Here we have 19 point defects in crystals that contain scandium. Their gap between filled and empty levels and defect formation energy were computed with PBE, using Quantum ESPRESSO 7.5.

| crystal | crystal structure | defect | gap between filled and empty levels (eV) | defect formation energy (eV) |
|---|---|---|---|---|
| YScIn2N4 | R-3m | Sc-on-Y antisite, cell of 32 atoms | 1.68 | -0.2 |
| YSc2AlN4 | P2 | Al-on-Y antisite (site 2 of 2), cell of 32 atoms | 1.02 | 1.8 |
| Sc2Al3In3N8 | Cmm2 | In-on-Al antisite (site 1 of 2), cell of 32 atoms | 1.57 | 2.8 |
| ScInCu2O4 | P-3m1 | Sc-on-Cu antisite, −1% biaxial strain in the (0001) plane, cell of 32 atoms | 0.42 | -1.6 |
| ScTaSi2O8 | I-4m2 | O vacancy (site 2 of 2), cell of 35 atoms | 1.89 | 5.2 |
| ScN | rock salt | N vacancy, cell of 53 atoms | 0.00 | -0.7 |
| YSc5N6 | C2/m | Li interstitial, cell of 25 atoms | 0.00 | 2.6 |
| YScGaN3 | P3m1 | N vacancy (next to 3 Ga and 3 Y), −3% biaxial strain in the (0001) plane, cell of 23 atoms | 0.00 | 2.2 |
| YSc6InN8 | Cmmm | In-on-Sc antisite (site 2 of 3), cell of 32 atoms | 0.65 | 4.7 |
| ScAlIn2O4 | P-3m1 | In-on-Sc antisite, cell of 32 atoms | 0.00 | 5.4 |
| ScGa3O6 | P-3m1 | Ga interstitial, cell of 31 atoms | 0.00 | 3.7 |
| ScAlO3 | C2/m | O vacancy (4-fold site), cell of 29 atoms | 1.69 | 6.4 |
| Y2Sc2InN5 | C2/m | Sc-on-Y antisite, cell of 30 atoms | 0.77 | -0.3 |
| LaScNb2O8 | I-4 | O interstitial, cell of 25 atoms | 0.00 | 2.7 |
| YSc3In2N6 | Pmm2 | N vacancy (site 5 of 6), cell of 23 atoms | 0.00 | 2.1 |
| LaSc3N4 | Cmmm | N vacancy (next to 2 La and 4 Sc), cell of 31 atoms | 0.00 | 2.1 |
| Sc2AlN3 | Immm | Sc vacancy, cell of 29 atoms | 0.00 | 8.7 |
| ScNbO4 | Cmc2_1 | O vacancy (next to 1 Nb), cell of 23 atoms | 0.04 | 5.1 |
| YScSi2O7 | C2 | O interstitial, cell of 34 atoms | 3.41 | 1.8 |

The gap between filled and empty levels and the defect formation energy appear to vary independently across this table. For the defect formation energy, the extremes are the Sc vacancy in Sc2AlN3 (8.7 eV) and the Sc-on-Cu antisite in ScInCu2O4 (-1.6 eV). A mean defect formation energy of 5.0 eV holds for the 5 crystals that contain aluminium, while the rest average 2.1 eV. We treat neutral defects only, with energies given for exchange of atoms with the pure elements.